### Calculated transverse speed of sound, mean nearest-neighbour distance and formation energy for crystals that contain lithium

Below are the transverse speed of sound, mean nearest-neighbour distance and formation energy of 10 crystals that contain lithium. Every value was computed with MACE-MPA-0+D3(BJ) using MACE.

```
crystal                transverse speed of sound (km/s)  mean nearest-neighbour distance (Å)  formation energy (eV/atom)
CaLiSiHO4 (P2_1)                                  4.390                                 1.59                      −2.705
BaLi2Ta2O7 (I4/mmm)                               3.090                                 2.06                      −2.983
LiNbSO (C2/m)                                     3.449                                 2.18                      −1.812
Li2SnS3 (Cmc2_1)                                  2.279                                 2.38                      −1.013
NaLiS2 (P-6m2)                                    2.332                                 2.43                      −0.977
NaLiY2S4 (P1)                                     3.300                                 2.67                      −1.970
LiSbSe2 (Cm)                                      1.886                                 2.67                      −0.677
LiAgCl2 (P4/mmm)                                  1.777                                 2.68                      −1.256
Li2AgI3 (Cmc2_1)                                  0.936                                 2.74                      −1.116
LiInBi4Sb4Te14 (P2/m)                             1.601                                 3.02                      −0.252
```

- There is a general tendency here: where the transverse speed of sound is higher, the mean nearest-neighbour distance is usually smaller.
- Comparing NaLiY2S4 and Li2SnS3 shows an exception. The transverse speed of sound is higher for NaLiY2S4 (3.300 km/s) than for Li2SnS3 (2.279 km/s). The mean nearest-neighbour distance, however, is larger for NaLiY2S4 (2.67 Å) than for Li2SnS3 (2.38 Å).
- The transverse speed of sound ranges from 0.936 km/s for Li2AgI3 up to 4.390 km/s for CaLiSiHO4.